Using HSE06@PBE as implemented in GPAW, the band gaps were calculated for 10 crystals that contain sodium. The results are shown below. These calculations start from structures that had already been relaxed with PBE. Keep in mind that the mean atomic mass needs no calculation of this kind, since the formula alone fixes it.

\begin{tabular}{lrrr}
\hline
crystal & structure & band gap (eV) & mean atomic mass (u) \\
\hline
Na2TeO & P31m & 1.053 & 47 \\
NaLaZr2O6 & I-42m & 5.664 & 44 \\
Na4BrCl3 & Pm-3m & 5.947 & 35 \\
Na3LiBrCl3 & Ima2 & 5.448 & 33 \\
CsNaPb2F6 & R3 & 4.908 & 68 \\
NaLaZr2O6 & Imm2 & 5.611 & 44 \\
NaBiO2 & P2\_1/m & 2.555 & 66 \\
Na2MoO4 & spinel & 6.209 & 29 \\
NaBiS2 & Cmmm & 1.678 & 74 \\
NaLaSn2O6 & Amm2 & 2.914 & 50 \\
\hline
\end{tabular}

Here the mean atomic mass and the band gap tend to move in opposite directions. Check CsNaPb2F6 and Na2TeO for yourself. CsNaPb2F6 has the higher mean atomic mass (68 u, against 47 u for Na2TeO), yet its band gap (4.908 eV) is larger than that of Na2TeO (1.053 eV). Of the crystals in the table, Na2MoO4 has the largest band gap, 6.209 eV, and Na2TeO the smallest, 1.053 eV.